Table of formation energy and mean nearest-neighbour distance for crystals of space group P3m1

This table gives the formation energy and mean nearest-neighbour distance of 15 crystals of space group P3m1. The values come from PBEsol calculations run in VASP. The mean atomic mass follows directly from the formula of each crystal.

| crystal | formation energy (eV/atom) | mean atomic mass (u) | mean nearest-neighbour distance (Å) |
|---|---|---|---|
| NbAl2WN4 | −0.8518 | 48 | 1.914 |
| Si7GeSnC7 | 0.1019 | 30 | 1.930 |
| Ni2BrN | 0.1602 | 53 | 1.961 |
| CrRu2WN4 | −0.0731 | 62 | 2.034 |
| TiWN | −0.9179 | 82 | 2.075 |
| MgHg2O3 | −1.0115 | 79 | 2.079 |
| Y2Sc3AlN6 | −1.8007 | 35 | 2.249 |
| Sn2C | 0.6013 | 83 | 2.315 |
| Zn2Cd2Te2SeS | −0.5004 | 90 | 2.495 |
| BeGeBi2 | 0.2967 | 125 | 2.580 |
| La2Zn3Ni3PdGe3 | −0.4915 | 81 | 2.597 |
| CdPbSeS | −0.4220 | 108 | 2.631 |
| ZnPb3Se2S2 | −0.3868 | 114 | 2.640 |
| Cd4HgSe5 | −0.4836 | 105 | 2.642 |
| SiGeSn2Pb2 | 0.2485 | 125 | 2.695 |

Among these crystals, the mean nearest-neighbour distance is largest for SiGeSn2Pb2 (2.695 Å). It is smallest for NbAl2WN4 (1.914 Å). The mean nearest-neighbour distance and the mean atomic mass tend to rise together. Where the mean nearest-neighbour distance is larger, the mean atomic mass is mostly higher too. Cd4HgSe5 and BeGeBi2 form an exception. The mean nearest-neighbour distance of Cd4HgSe5 is 2.642 Å, against 2.580 Å for BeGeBi2. The mean atomic mass of Cd4HgSe5 is 105 u, which is lower than the 125 u of BeGeBi2. The mean nearest-neighbour distance is almost equal for BeGeBi2 (2.580 Å) and La2Zn3Ni3PdGe3 (2.597 Å). The mean atomic mass is 125 u for BeGeBi2 and 81 u for La2Zn3Ni3PdGe3.

Not every crystal listed here is known to be synthesizable. Some exist only as calculated structures.